The band gap and formation energy given here for 17 crystals of space group Cm that contain tellurium were obtained by calculation, with PBE as the method and Quantum ESPRESSO as the code. The mean atomic mass is not a calculated result. It follows directly from the chemical formula.

```
crystal,mean atomic mass (u),band gap (eV),formation energy (eV/atom)
Ge2Sn2Te3Se,105.56,0.25,-0.212
Ge2Sn2Te3S,99.69,0.43,-0.214
Na2Bi2TeS3,85.97,1.13,-0.680
Lu4Te3O3,113.07,1.00,-2.422
MgZnPb2Te4,126.81,1.10,-0.483
Bi2TeC,139.39,0.00,0.761
MnZnCd2Te4,106.94,0.59,-0.357
Mg5MnTe4Se2,70.40,1.74,-0.866
Ge2Sb2Te5,114.09,0.00,-0.066
Ga2Ge2Te5,102.52,0.00,-0.101
Zn6SnTe6Se,96.83,0.28,-0.367
Mn2TeS,67.38,0.00,-0.260
Zn5Te3Se2,86.76,0.87,-0.542
Hg5Te3Se2,154.37,0.00,-0.162
ZnCdHgTe3,126.86,0.17,-0.344
Mg2TeS,52.07,1.89,-1.106
Ge2Bi2Te5,133.47,0.28,-0.113
```

Averaged over the 3 crystals that contain magnesium, the band gap is 1.58 eV. For the rest of the table the mean is 0.36 eV. Comparing the columns shows that a lower formation energy mostly accompanies a larger band gap, even if the pattern has exceptions. One exception is Ge2Bi2Te5 compared with Mn2TeS. Although the band gap of Ge2Bi2Te5 is larger, at 0.28 eV against 0.00 eV, its formation energy of -0.113 eV/atom is higher than the -0.260 eV/atom of Mn2TeS.